# Crystals of four elements and their calculated volume per atom and density

For 8 crystals of four elements the table gives volume per atom and density. The numbers were calculated with PBE, run in GPAW. No calculation is needed for the mean atomic mass, since the formula fixes it.

```
crystal             volume per atom (Å³)  mean atomic mass (u)  density (g/cm³)
Zr2HfCo6Si6 (C2/m)                 13.55                  58.9            7.217
Co2NiPdO4 (P2/m)                   10.20                  43.4            7.063
Ba2HfTiO6 (P4mm)                   14.19                  59.7            6.986
BaCaCd4Sb4 (P2/m)                  31.34                 111.4            5.903
AlCuPbAs2 (Pmmm)                   26.62                  89.5            5.583
TiVSi3Ge (C2)                      13.99                  42.6            5.057
Al4B4Sb5As3 (P3m1)                 21.72                  61.5            4.706
CaLi4CdSn2 (R-3m)                  20.56                  52.2            4.216
```

Crystals with a larger volume per atom tend to have a higher mean atomic mass as well, though not in every case. TiVSi3Ge breaks this: its volume per atom is larger than that of Zr2HfCo6Si6, 13.99 Å³ against 13.55 Å³, yet its mean atomic mass is lower, 42.6 u against 58.9 u.